This table covers 6 crystals of space group Ama2. For each crystal it gives formation energy and band gap. The values come from LDA calculations run in VASP.

| crystal | formation energy (eV/atom) | band gap (eV) |
|---|---|---|
| Hg2GeSe4 | -0.13 | 0.00 |
| GaInAg2Te4 | -0.16 | 0.00 |
| Ga4Sb2AsP | -0.21 | 0.00 |
| La2YNbO7 | -3.74 | 2.93 |
| In2PTe | 0.00 | 0.00 |
| La2LuNbO7 | -3.72 | 2.86 |

The formation energy ranges from -3.74 eV/atom for La2YNbO7 to 0.00 eV/atom for In2PTe. Sorting by band gap gives a rough picture of the formation energy. Crystals with a larger band gap mostly have a lower formation energy.